Here are 8 crystals of space group Pnma with their maximum zone-centre phonon frequency without LO shift, minimum optical phonon frequency and minimum direct gap. The values come from HSE06+D3 calculations run in VASP. The mean atomic mass column isn't a calculated result. It follows directly from the formula.

| crystal | max. phonon at Γ, no LO shift (cm⁻¹) | min. optical phonon at Γ (cm⁻¹) | minimum direct gap (eV) | mean atomic mass (u) |
|---|---|---|---|---|
| Sb2S3 | 361 | 18.76 | 2.004 | 67.9 |
| CO | 2235 | 34.69 | 7.699 | 14.0 |
| H4CSN2 | 3599 | -41.61 | 4.669 | 9.5 |
| HgO | 620 | 36.51 | 3.028 | 108.3 |
| SeC | 1102 | -25.82 | 4.237 | 45.5 |
| Te2C | 1138 | 10.14 | 1.843 | 89.1 |
| CO2 | 2479 | 51.39 | 8.440 | 14.7 |
| Sb2Se3 | 241 | 15.08 | 1.461 | 96.1 |

Crystals with a higher maximum zone-centre phonon frequency without LO shift mostly have a lower mean atomic mass, though not in every case. Compare HgO and Sb2S3: HgO has a maximum zone-centre phonon frequency without LO shift of 620 cm⁻¹ and Sb2S3 one of 361 cm⁻¹, so HgO has the higher maximum zone-centre phonon frequency without LO shift. Its mean atomic mass is higher, though: 108.3 u for HgO, 67.9 u for Sb2S3.

Phonon frequencies are listed below. The negative ones are imaginary frequencies, which means this form of the structure is not stable.